PBEsol calculations in VASP 6.6.1 gave the gap between filled and empty levels and defect formation energy listed here for 9 point defects in crystals that contain phosphorus.

\begin{tabular}{lrrrr}
\hline
crystal & crystal structure & defect & gap between filled and empty levels (eV) & defect formation energy (eV) \\
\hline
AlGaInP3 & Imm2 & P vacancy (next to 2 Al and 2 Ga), cell of 29 atoms & 0.0 & 3.79 \\
Ga2AsP & Cmm2 & Ga vacancy (site 4 of 4), cell of 31 atoms & 0.0 & 3.68 \\
Ga8Sb2As3P3 & Pm & P vacancy (site 3 of 3), cell of 31 atoms & 0.0 & 2.80 \\
Al4SbAs2P & Pmm2 & P-on-Al antisite (next to 2 As, 1 P and 1 Sb), cell of 32 atoms & 0.1 & 2.41 \\
In3As2P & I-4m2 & In-on-P antisite, −1.5\% biaxial strain in the (001) plane, cell of 30 atoms & 0.0 & 2.16 \\
GaBP2 & R3m & P-on-B antisite, cell of 28 atoms & 0.4 & 1.28 \\
Al6InP7 & R3m & In-on-Al antisite (site 4 of 6), cell of 42 atoms & 1.0 & 0.77 \\
Ga3AsP2 & P3m1 & As-on-P antisite (site 2 of 2), cell of 24 atoms & 1.2 & 0.20 \\
AlInAsP & P3m1 & Al-on-In antisite, cell of 36 atoms & 0.9 & -0.75 \\
\hline
\end{tabular}

In most pairs of crystals, the one with the larger gap between filled and empty levels has the lower defect formation energy. The P-on-Al antisite in Al4SbAs2P goes against this: its gap between filled and empty levels is larger than that of the In-on-P antisite in In3As2P (0.1 eV against 0.0 eV), yet its defect formation energy is higher (2.41 eV against 2.16 eV).

The energies given are those of neutral defects, taking atoms from or giving them to the pure elements.